Computed ionisation energy, electron affinity and band gap: films that contain nitrogen

In this example we computed the ionisation energy, electron affinity and band gap of 7 films that contain nitrogen. Every calculation used optB88-vdW and was run in VASP 6.6.1. The structures used here came from an earlier relaxation with PBEsol.

```
crystal             crystal structure                    film  ionisation energy (eV)  electron affinity (eV)  band gap (eV)
ScInN2(001)                  I4_1/amd                   9.1 Å                     4.1                   3.881           0.19
Sc2InN3(010)                     Immm                   9.1 Å                     4.3                   3.128           1.22
GaAlN2(110)                    P4/mmm                  16.6 Å                     4.6                   3.796           0.79
AlBN2(010)                         Cm                   4.1 Å                     5.1                   3.833           1.30
Al3B5Sb2N10(11-20)                  –  7 Å, Sb at the surface                     5.1                   3.045           2.09
B2PN(11-20)                       R3m                   7.2 Å                     5.3                   4.963           0.30
Al3B5As2N10(11-20)                  –  7 Å, As at the surface                     5.8                   3.659           2.16
```

Looking down the band gap column, we found the largest value for Al3B5As2N10(11-20) (2.16 eV) and the smallest for ScInN2(001) (0.19 eV). As a rule, a larger electron affinity went along with a smaller band gap in this table. The rule was a tendency, and it had exceptions.

Not all crystals followed this. Compared with Sc2InN3(010), AlBN2(010) had a larger electron affinity, 3.833 eV against 3.128 eV, and still a larger band gap, 1.30 eV against 1.22 eV. We compared ScInN2(001) and AlBN2(010), which had nearly the same electron affinity: 3.881 eV and 3.833 eV. Their band gap came out clearly different, at 0.19 eV and 1.30 eV.